The formation energy and effective electron mass of selected crystals that contain silicon, as calculated

What follows is a table of formation energy and effective electron mass for 8 crystals that contain silicon, computed with GPAW at the PBEsol level. The mean atomic mass listed here follows from the formula and is therefore independent of the calculations.

<table>
<tr><th>crystal</th><th>structure</th><th>mean atomic mass (u)</th><th>formation energy (eV/atom)</th><th>electron mass (mₑ)</th></tr>
<tr><td>TiSiO4</td><td>P6_3</td><td>23</td><td>-2.87</td><td>2.8</td></tr>
<tr><td>Cs2SiTe4</td><td>P-1</td><td>115</td><td>-0.59</td><td>0.7</td></tr>
<tr><td>HfNiSi</td><td>half-Heusler</td><td>88</td><td>-0.85</td><td>0.6</td></tr>
<tr><td>SnSiO4</td><td>I-4</td><td>35</td><td>-2.05</td><td>0.6</td></tr>
<tr><td>SiGeO4</td><td>P321</td><td>27</td><td>-2.17</td><td>0.6</td></tr>
<tr><td>SiAs2O7</td><td>P2_1/c</td><td>29</td><td>-1.50</td><td>0.4</td></tr>
<tr><td>Si3SnSe8</td><td>P-4</td><td>70</td><td>-0.37</td><td>0.4</td></tr>
<tr><td>SiGe</td><td>P-3m1</td><td>50</td><td>0.03</td><td>0.2</td></tr>
</table>

The formation energies and mean atomic masses in the table broadly rise together, so that a crystal with a higher formation energy usually also has a higher mean atomic mass. An example that runs the other way is SiGe, whose formation energy of 0.03 eV/atom is higher than the -0.59 eV/atom of Cs2SiTe4, while its mean atomic mass, 50 u, is lower than the 115 u found for Cs2SiTe4. Of all entries, SiGe has the highest formation energy, at 0.03 eV/atom, while TiSiO4 has the lowest formation energy, at -2.87 eV/atom.